This table gives band gap, electron affinity and ionisation energy for 6 films that contain oxygen. Calculations done in VASP 6.6.1 at the PBE+rVV10L level. Crystal structures: relaxed with PBE first. The values here were calculated on those.

```json
[
  {"crystal": "HfO2(100)", "crystal structure": "P4_2/nmc", "film": "9.0 Å", "band gap (eV)": 3.03, "electron affinity (eV)": 2.06, "ionisation energy (eV)": 5.09},
  {"crystal": "SnO2(100)", "crystal structure": "Pbcn", "film": "4.8 Å", "band gap (eV)": 1.26, "electron affinity (eV)": 6.60, "ionisation energy (eV)": 7.86},
  {"crystal": "In2O3(0001)", "crystal structure": "R-3c", "film": "4.9 Å", "band gap (eV)": 1.11, "electron affinity (eV)": 4.53, "ionisation energy (eV)": 5.65},
  {"crystal": "TaNbO5(100)", "crystal structure": "Pmn2_1", "film": "7.7 Å", "band gap (eV)": 2.44, "electron affinity (eV)": 4.09, "ionisation energy (eV)": 6.53},
  {"crystal": "TiO2(010)", "crystal structure": "Pnma", "film": "9.4 Å", "band gap (eV)": 2.87, "electron affinity (eV)": 4.47, "ionisation energy (eV)": 7.34},
  {"crystal": "HfSnO4(001)", "crystal structure": "P2/c", "film": "5.3 Å", "band gap (eV)": 1.98, "electron affinity (eV)": 3.97, "ionisation energy (eV)": 5.95}
]
```

The ionisation energy of SnO2(100) is the highest here, 7.86 eV. That of HfO2(100) is the lowest, 5.09 eV. Sorting by ionisation energy roughly sorts by electron affinity too. A higher ionisation energy mostly goes with a larger electron affinity. TaNbO5(100) and In2O3(0001) go against this. Ionisation energy: 6.53 eV for TaNbO5(100), 5.65 eV for In2O3(0001). Electron affinity: 4.09 eV for TaNbO5(100), 4.53 eV for In2O3(0001). So TaNbO5(100) has the higher ionisation energy but the smaller electron affinity.